The table lists the refractive index, minimum direct gap and birefringence of 8 crystals that contain oxygen, calculated with HLE16 in VASP 6.6.1. Structural relaxation preceded these calculations and used r2SCAN.

```
crystal	structure	long-wavelength refractive index	minimum direct gap (eV)	birefringence, extraordinary less ordinary index
BeO	zinc blende	1.675	8.762	0.000
Ga2O3	R-3c	1.915	3.813	-0.021
ScIn3O6	R3	2.009	3.299	-0.054
Sr2ZnWO6	I4/m	2.025	3.168	0.011
YIn3O6	R3	1.954	3.151	-0.053
Ba2ZnWO6	Fm-3m	2.063	3.049	0.000
AlIn3O6	R3	1.931	2.832	-0.044
GaIn3O6	R3	1.980	2.500	-0.041
```

No clear link between the minimum direct gap and the birefringence appears in these data. Crystals that contain indium, 4 in number, average -0.048 in birefringence. The remaining ones average -0.003. At 0.011, the birefringence of Sr2ZnWO6 is the highest in the table. That of ScIn3O6, at -0.054, is the lowest. The minimum direct gap hardly separates Sr2ZnWO6 from YIn3O6 (3.168 eV against 3.151 eV), while the birefringence does (0.011 against -0.053).